Results: effective hole mass, mean nearest-neighbour distance, band gap and effective electron mass for crystals that contain hafnium

I ran revPBE calculations in SIESTA for 6 crystals that contain hafnium and collected their effective hole mass, mean nearest-neighbour distance, band gap and effective electron mass in the table below.

| crystal | hole mass (mₑ) | mean nearest-neighbour distance (Å) | band gap (eV) | electron mass (mₑ) |
|---|---|---|---|---|
| Hf2SN2 (P6_3/mmc) | 0.43 | 2.2719 | 0.9 | 0.451 |
| Zr5HfN8 (R-3m) | 0.64 | 2.1462 | 0.7 | 0.266 |
| ZrHf2N4 (spinel) | 0.62 | 2.1407 | 0.8 | 0.274 |
| HfP2S6 (Fdd2) | 1.75 | 2.1128 | 2.3 | 1.650 |
| HfGeO4 (Cmmm) | 1.78 | 1.9863 | 1.2 | 0.295 |
| HfSi3O8 (P2/m) | 1.73 | 1.8451 | 1.8 | 0.711 |

Sorting by effective hole mass roughly reverses the order by mean nearest-neighbour distance, since larger effective hole masses tend to come with smaller mean nearest-neighbour distances. I note Zr5HfN8 against ZrHf2N4 as an exception: the effective hole mass is 0.64 mₑ vs. 0.62 mₑ, so the effective hole mass of Zr5HfN8 is larger, while its mean nearest-neighbour distance, 2.1462 Å, is larger than the 2.1407 Å I get for ZrHf2N4. Of all entries, Hf2SN2 comes out with the largest mean nearest-neighbour distance (2.2719 Å). The smallest mean nearest-neighbour distance is that of HfSi3O8, at 1.8451 Å.